Below are 7 crystals of space group P4mm with their density of states near the Fermi level and formation energy, calculated with r2SCAN+rVV10 using VASP 6.6.1.

```
crystal    DOS within 0.2 eV of the Fermi level (states/eV per atom)  formation energy (eV/atom)
ZnCuO2                                                           0.2                      -0.928
CdCuPb2O4                                                        0.2                      -1.039
GeSnCl2O2                                                        0.4                      -1.123
Nb2Cr2CN                                                         0.4                      -0.520
SnPbBr2O2                                                        0.5                      -1.219
GeSnBr2O2                                                        0.5                      -1.071
KTiO3                                                            0.5                      -2.486
```

On the whole, the formation energy drops as the density of states near the Fermi level rises, though not in every case. Compare Nb2Cr2CN and CdCuPb2O4. The density of states near the Fermi level is 0.4 states/eV per atom for Nb2Cr2CN and 0.2 states/eV per atom for CdCuPb2O4, so Nb2Cr2CN has the higher density of states near the Fermi level. Still, its formation energy of -0.520 eV/atom is higher than the -1.039 eV/atom of CdCuPb2O4.